Band gap and surface energy for films that contain lithium

This table gives the band gap and surface energy of 8 films that contain lithium. The values come from PBEsol calculations run in Quantum ESPRESSO.

| crystal | crystal structure | film | band gap (eV) | surface energy (J/m²) |
|---|---|---|---|---|
| LiCoO2(11-20) | R-3m | 5.6 Å | 0.0 | 2.311 |
| Li2ZnGeO4(010) | C2/m | 7.3 Å | 2.3 | 1.273 |
| LiPd(11-20) | WC type | 8.2 Å | 0.0 | 1.374 |
| Li2VMoO4(010) | C2/m | 6.9 Å | 0.0 | 1.653 |
| LiMgAs(100) | P4/nmm | 5.9 Å | 0.0 | 0.978 |
| LiInF4(010) | Pbcn | 17.6 Å | 3.2 | 0.615 |
| Li2HCl(10-10) | R-3m | 3.8 Å | 3.3 | 0.314 |
| LiAgF2(11-20) | P6_3/mmc | 4.4 Å | 1.9 | 0.575 |

As a rule, a larger band gap comes with a lower surface energy. The trend is clear but not strict. Li2ZnGeO4(010) and LiMgAs(100) go against this tendency. Li2ZnGeO4(010) has the larger band gap of the two (2.3 eV against 0.0 eV). Yet its surface energy is higher (1.273 J/m² against 0.978 J/m²). The surface energy ranges from 0.314 J/m² for Li2HCl(10-10) to 2.311 J/m² for LiCoO2(11-20). The 3 crystals that contain oxygen have a mean surface energy of 1.746 J/m². The other crystals have a mean of 0.771 J/m².